Computed entropy at 298 K, maximum zone-centre phonon frequency without LO shift and shear modulus of selected crystals that contain tantalum

Using PBEsol in VASP 6.6.1, I worked out the entropy at 298 K, maximum zone-centre phonon frequency without LO shift and shear modulus for 10 crystals that contain tantalum, and these calculated values make up the table below.

| crystal | structure | entropy at 298 K (J/(K·mol of atoms)) | max. phonon at Γ, no LO shift (cm⁻¹) | shear modulus (GPa) |
|---|---|---|---|---|
| TaN | WC type | 17 | 553.98 | 256.1 |
| TaNbB2 | P4/mmm | 17 | 605.51 | 170.2 |
| Ta3NbC4 | P4/mmm | 20 | 655.73 | 215.3 |
| TaBeSi | P6_3/mmc | 22 | 725.26 | 124.8 |
| TaNbP2 | Pc | 23 | 413.77 | 123.1 |
| TaFeSb | half-Heusler | 30 | 277.99 | 95.7 |
| TaAs2 | C2/m | 30 | 280.47 | 104.0 |
| TaNi2 | I4/mmm | 33 | 256.72 | 81.3 |
| TaNbW2 | Pmmm | 33 | 256.37 | 82.0 |
| TaCu3Te4 | P-43m | 40 | 224.75 | 23.8 |

- Of the crystals in the table, TaBeSi has the highest maximum zone-centre phonon frequency without LO shift (725.26 cm⁻¹) and TaCu3Te4 has the lowest maximum zone-centre phonon frequency without LO shift (224.75 cm⁻¹).
- Broadly speaking, the entropy at 298 K falls as the maximum zone-centre phonon frequency without LO shift rises, though there are some exceptions.
- TaBeSi and TaN are a case where the tendency fails, since TaBeSi has the higher maximum zone-centre phonon frequency without LO shift (725.26 cm⁻¹ compared with 553.98 cm⁻¹) but an entropy at 298 K that is higher (22 J/(K·mol of atoms) compared with 17 J/(K·mol of atoms)).